Calculated mean nearest-neighbour distance, minimum direct gap, electron affinity and ionisation energy for films that contain germanium

This table covers 11 films that contain germanium. Its columns hold the mean nearest-neighbour distance, minimum direct gap, electron affinity and ionisation energy, which we obtain from PBEsol calculations in the unnamed code.

```
crystal            crystal structure    film  mean nearest-neighbour distance (Å)  minimum direct gap (eV)  electron affinity (eV)  ionisation energy (eV)
BaAlGeF(101)                  P4/nmm   3.9 Å                               2.5108                      0.7                    2.71                    3.38
GeSnSeS(11-20)                   R3m   6.0 Å                               2.4795                      0.6                    4.08                    4.47
Ge3SnTe2Se2(010)                  Cm   6.2 Å                               2.5958                      0.7                    4.18                    4.69
K2Ge2Pb2O7(10-10)                P-3  15.0 Å                               1.9664                      2.5                    2.29                    4.81
Si3GeC(010)                       Cm   3.5 Å                               1.9640                      1.3                    4.33                    5.16
Cu2GeS3(100)                    Imm2   9.4 Å                               2.2161                      0.3                    4.92                    5.18
ZrGeO4(100)                     C2/m  16.9 Å                               1.8540                      3.6                    3.36                    6.76
LaTaSiGeO8(100)                I-4m2   6.9 Å                               1.7812                      3.1                    4.12                    7.16
TiGeO4(010)                     Cmmm   9.6 Å                               1.8794                      0.8                    6.69                    7.47
GeO2(0001)                    P3_221  11.4 Å                               1.7444                      3.8                    4.79                    8.32
SrGeF6(001)                    Fm-3m  12.6 Å                               1.8746                      5.9                    2.96                    8.80
```

Where the mean nearest-neighbour distance is larger, the ionisation energy tends to be lower. The tendency fails for TiGeO4(010) against ZrGeO4(100): the mean nearest-neighbour distance of TiGeO4(010) is larger (1.8794 Å versus 1.8540 Å), and still its ionisation energy is higher (7.47 eV versus 6.76 eV).